For each of 19 crystals that contain oxygen, the band gap and formation energy were calculated with PBEsol, using VASP, and are entered in the table.

| crystal | band gap (eV) | formation energy (eV/atom) |
|---|---|---|
| ZrSiO4 (Imm2) | 5.00 | −3.0549 |
| Li4SiO4 (P-1) | 4.83 | −2.4457 |
| ZrHf3O8 (P-43m) | 4.23 | −3.6068 |
| SrCa3O4 (R-3m) | 3.31 | −2.9899 |
| ScNbSiGeO8 (I-4m2) | 3.13 | −2.7018 |
| Mg8ZnCdO10 (C2/m) | 2.70 | −2.4762 |
| Mg4ZnO5 (I4/mmm) | 2.68 | −2.5386 |
| Cs6Cl4O (R-3c) | 2.23 | −1.7730 |
| Mg3CdSn2O8 (Imm2) | 2.02 | −2.1369 |
| SrMoSnO6 (P312) | 1.99 | −2.2024 |
| SrTiAl2O6 (R32) | 1.91 | −2.9281 |
| Ga2CuAgO4 (P-6m2) | 0.43 | −1.3674 |
| LiVSO (P3m1) | 0.00 | −1.5997 |
| La2TiInO6 (P4/mmm) | 0.00 | −2.7842 |
| SrCd2CO (P3m1) | 0.00 | −0.2712 |
| YInNi2O6 (R3) | 0.00 | −1.7198 |
| Sr3Cr2Br2O5 (I4/mmm) | 0.00 | −2.3879 |
| InCuSn2O6 (Pmm2) | 0.00 | −1.2298 |
| Sr4CoSbO8 (C2/m) | 0.00 | −2.3283 |

Range of formation energy: from −3.6068 eV/atom for ZrHf3O8 up to −0.2712 eV/atom for SrCd2CO. On the whole, crystals with a larger band gap have a lower formation energy, though not without exception. Compare Cs6Cl4O with La2TiInO6: Cs6Cl4O has the larger band gap (2.23 eV against 0.00 eV) but the higher formation energy (−1.7730 eV/atom against −2.7842 eV/atom). A further case: band gap is 4.83 eV for Li4SiO4 and 1.91 eV for SrTiAl2O6, so Li4SiO4 has the larger band gap. Even so, the formation energy of Li4SiO4 (−2.4457 eV/atom) is higher than that of SrTiAl2O6 (−2.9281 eV/atom). Averaged over the 3 crystals that contain cadmium, the formation energy is −1.6281 eV/atom. The remaining crystals average −2.3536 eV/atom.

Not all of these crystals need be possible to make. The calculations do not settle that, and some exist only on paper.